Table of films that contain zinc with band gap and mean nearest-neighbour distance

The numbers below are calculated, not measured: band gap and mean nearest-neighbour distance for 15 films that contain zinc, obtained with PBEsol in VASP 6.6.1.

```
crystal         crystal structure                    film  band gap (eV)  mean nearest-neighbour distance (Å)
TiZn3(111)             Cu3Au type                   6.7 Å          0.000                                 2.68
ZnCdNF(11-20)                P3m1                   8.5 Å          0.000                                 2.04
Zn3Ni2Cu(110)              P4/mmm                   7.6 Å          0.000                                 2.45
ZnO(110)                        –  9 Å, Zn at the surface          0.000                                 2.05
Zr4ZnPt(100)                 C2/m                  10.9 Å          0.000                                 2.77
MnZnTe2(11-20)                R3m                   8.7 Å          0.185                                 2.61
ZnSiN2(11-20)                P3m1                   4.6 Å          1.143                                 1.75
MgZnO2(110)                P4/mmm                   4.2 Å          1.230                                 2.11
ZnSiP2(11-20)                P3m1                   3.7 Å          1.550                                 2.19
Zn3Te2S(11-20)               P3m1                   8.3 Å          1.814                                 2.43
ZnTe(10-10)              wurtzite                   3.7 Å          2.204                                 2.56
Zn2SiO4(110)                I-42d                   9.9 Å          2.222                                 1.71
ZnS(10-10)               wurtzite                  13.1 Å          2.240                                 2.28
Mg5ZnO6(010)                 Cmmm                   6.3 Å          2.277                                 2.10
MgZn2CdS4(010)                 Cm                   5.9 Å          2.581                                 2.32
```

The mean nearest-neighbour distance ranges from 1.71 Å for Zn2SiO4(110) up to 2.77 Å for Zr4ZnPt(100). In this table I can't see any clear relation between mean nearest-neighbour distance and band gap. Compare Zn3Ni2Cu(110) and Zn3Te2S(11-20). Their mean nearest-neighbour distance is almost equal, 2.45 Å and 2.43 Å, while the band gap is 0.000 eV for Zn3Ni2Cu(110) and 1.814 eV for Zn3Te2S(11-20).